## Band gap, effective hole mass and effective electron mass of crystals that contain gallium

Here are 14 crystals that contain gallium with their band gap, effective hole mass and effective electron mass. The values come from LDA calculations run in FLEUR. These runs start from structures that PBEsol had already relaxed. Mean atomic mass comes from the formula alone, not from the calculations.

```
crystal,structure,band gap (eV),hole mass (mₑ),electron mass (mₑ),mean atomic mass (u)
Ga3As2P,P3m1,0.63,0.098,0.044,65.00
Ga2S3,R-3c,0.42,0.543,0.069,47.13
Ga2CdS4,spinel,1.25,0.674,0.105,54.30
AlGa3SbP3,R3m,0.41,0.167,0.118,56.35
GaInO3,P6_3/mmc,1.47,1.579,0.190,46.51
Y2Al4GaInN8,C2/m,0.74,0.507,0.213,36.40
Al2GaInN4,P-42m,1.94,0.498,0.214,36.82
Ga3AlN4,Pm,2.42,0.506,0.216,36.52
ZnAl2Ga2CdO8,Imm2,2.53,1.011,0.271,35.66
ScAl2GaN4,P-42m,2.99,2.682,0.326,28.08
Y2Ga3N5,R-3m,1.19,0.665,0.330,45.70
GaBN2,P3m1,3.39,0.703,0.401,27.14
ScAlGaN3,P3m1,1.25,0.682,0.462,30.61
Li3Al2GaO6,C2/m,5.16,1.294,0.534,20.04
```

Li3Al2GaO6 has the largest effective electron mass in the table at 0.534 mₑ, and Ga3As2P the smallest at 0.044 mₑ. Crystals with a higher mean atomic mass mostly have a smaller effective electron mass, though not in every case. This does not hold for Y2Ga3N5 and Y2Al4GaInN8, though: the mean atomic mass of Y2Ga3N5 is higher (45.70 u compared with 36.40 u), yet its effective electron mass is larger than that of Y2Al4GaInN8 (0.330 mₑ compared with 0.213 mₑ). Calculations like these don't tell us whether all of these crystals can actually be made. Some of them exist only on paper.